## Calculated minimum direct gaps of crystals that contain sulfur

Using PBE in CP2K, the minimum direct gaps were calculated for 13 crystals that contain sulfur, and these values make up the table below. For the structures, I used geometries that had been relaxed earlier with PBEsol. Unlike the other columns, the mean atomic mass was not calculated but taken from the formula of each crystal.

```
crystal               mean atomic mass (u)  minimum direct gap (eV)
Pb6SeS5 (C2/m)                      123.54                      0.2
Pb5Te2Se2S (R3m)                    148.12                      0.3
SrGeS3 (R3m)                         51.29                      0.6
ZnCdHgS3 (P3m1)                      79.09                      0.6
GaAgSeS (I2_12_12_1)                 72.16                      0.6
Mg3FeS8 (R-3)                        32.10                      0.9
Mg4TeS3 (P3m1)                       40.12                      1.2
NaY3TeSeS3 (P-6)                     65.83                      1.4
LiAgP2S6 (C2)                        36.91                      1.4
LiNbS2 (P6_3/mmc)                    40.99                      1.6
LaScS3 (Pnma)                        56.01                      1.7
Mg5Cd3S8 (P222)                      44.70                      2.4
MgS (P6_3mc)                         28.18                      3.5
```

In most cases, the crystals with a larger minimum direct gap are the ones whose mean atomic mass is lower, so the two properties tend to change in opposite directions. One exception can be seen when comparing LaScS3 with Mg3FeS8. Although LaScS3 has the larger minimum direct gap (1.7 eV against 0.9 eV), its mean atomic mass of 56.01 u is higher than that of Mg3FeS8, which is 32.10 u. Likewise, when Mg5Cd3S8 is compared with LiAgP2S6, the minimum direct gap is larger for Mg5Cd3S8 (2.4 eV rather than 1.4 eV), and yet its mean atomic mass is higher (44.70 u rather than 36.91 u). The two ends of the range of minimum direct gap are MgS, with the largest minimum direct gap of 3.5 eV, and Pb6SeS5, with the smallest minimum direct gap of 0.2 eV. Among the 4 crystals that contain magnesium, the minimum direct gap averages 2.0 eV, whereas the other crystals average 0.9 eV.